# Table of band gaps for crystals that contain selenium

Calculations with rev-vdW-DF2 in VASP yield the band gaps of the 10 crystals that contain selenium in the table. The geometries come from an earlier relaxation with PBE+D3(BJ). The mean atomic mass is not a result of the calculations but follows from the formula.

```
crystal             band gap (eV)  mean atomic mass (u)
W2SeS3 (Pmc2_1)             0.812                  90.5
SnSeS (P3m1)                0.658                  76.6
MoSeS (P6_3mc)              0.647                  69.0
WMoSe2S2 (P-6m2)            0.582                  83.6
Zr2Sn3Se5S5 (P3m1)          0.348                  72.9
TaSnSe4 (P-3m1)             0.000                 102.6
NbMoSe2S2 (P-6m2)           0.000                  68.5
ZrHfTe2Se2 (Pm)             0.000                 113.8
VReSeS3 (P3m1)              0.000                  68.7
MoTeSe (Pm)                 0.000                 100.8
```

The mean atomic mass does not follow the band gap in any clear way here. The mean band gap is 0.435 eV for the 7 crystals that contain sulfur and 0.000 eV for all others.